# Crystals of space group P3m1 that contain nitrogen: lattice parameter a and band gap

Below are the lattice parameter a and band gap of 19 crystals of space group P3m1 that contain nitrogen. The calculations used AM05 as implemented in VASP 6.6.1. Mean atomic masses need no calculation of the kind above. They are read off the chemical formula.

| crystal | a (Å) | band gap (eV) | mean atomic mass (u) |
|---|---|---|---|
| Al2GaB3N6 | 2.85 | 3.47 | 20.0 |
| NbVCN | 2.92 | 0.00 | 42.5 |
| AlGaBN3 | 2.96 | 2.78 | 24.9 |
| AlWN2 | 2.97 | 0.00 | 59.7 |
| Al4GaBN6 | 3.04 | 3.59 | 22.7 |
| ScAlInN3 | 3.12 | 1.61 | 38.1 |
| YAlBN3 | 3.13 | 1.67 | 28.1 |
| ZrHfN2 | 3.14 | 0.00 | 74.4 |
| AlGa2N3 | 3.15 | 2.39 | 34.7 |
| GaBPN | 3.18 | 0.48 | 31.4 |
| NbAlCN | 3.22 | 0.00 | 36.5 |
| YAlInN3 | 3.23 | 1.52 | 45.5 |
| Sc2AlN3 | 3.31 | 2.61 | 26.5 |
| ScAlN2 | 3.33 | 3.24 | 25.0 |
| AlIn2N3 | 3.38 | 0.38 | 49.8 |
| Al2PN | 3.46 | 0.00 | 24.7 |
| Ga2PN | 3.50 | 0.00 | 46.1 |
| In2PN | 3.83 | 0.00 | 68.7 |
| In2AsN | 3.87 | 0.00 | 79.6 |

With a mean atomic mass of 24.9 u for AlGaBN3 and 24.7 u for Al2PN, the two are close, yet their band gaps differ: 2.78 eV against 0.00 eV. Crystals with a higher mean atomic mass mostly have a smaller band gap. ScAlInN3 and Al2PN go against this tendency. ScAlInN3 has the higher mean atomic mass (38.1 u against 24.7 u), yet its band gap is larger: 1.61 eV against 0.00 eV. The mean band gap is 1.79 eV among the 13 crystals that contain aluminium and 0.08 eV among the rest.